# Crystals that contain zirconium, volume per atom, density and elastic constant C11

Here are 12 crystals that contain zirconium. Their volume per atom, density and elastic constant C11 were calculated with PBE in the unnamed plane-wave code.

| crystal | structure | volume per atom (Å³) | density (g/cm³) | C11 (GPa) |
|---|---|---|---|---|
| Zr2SiGeO8 | I-4 | 10.42 | 5.5 | 387 |
| ZrHfTiGeO8 | I-4 | 10.81 | 6.6 | 374 |
| ZrHf5N6 | P-62m | 11.84 | 12.5 | 509 |
| ZrC | rock salt | 13.05 | 6.6 | 459 |
| Sr2ZrHfO6 | P4/mmm | 14.41 | 6.2 | 322 |
| ZrTi2Pb3O9 | P4mm | 14.45 | 7.3 | 174 |
| PbZrO3 | cubic perovskite | 14.67 | 7.8 | 292 |
| ZrIrP2 | P4/nmm | 16.10 | 8.9 | 193 |
| Ba3Zr2O7 | I4/mmm | 16.34 | 6.0 | 236 |
| ZrAl3 | I4/mmm | 17.47 | 4.1 | 209 |
| Zr4SeS7 | R3m | 24.36 | 3.8 | 76 |
| Cs2ZrBr2F4 | P4/mmm | 27.98 | 3.9 | 57 |

A higher elastic constant C11 usually goes with a smaller volume per atom. Ba3Zr2O7 breaks the pattern relative to ZrTi2Pb3O9, with a higher elastic constant C11 (236 GPa vs 174 GPa) but a larger volume per atom (16.34 Å³ vs 14.45 Å³).

Calculations like these don't show whether all of these crystals can be made, and some exist only on paper.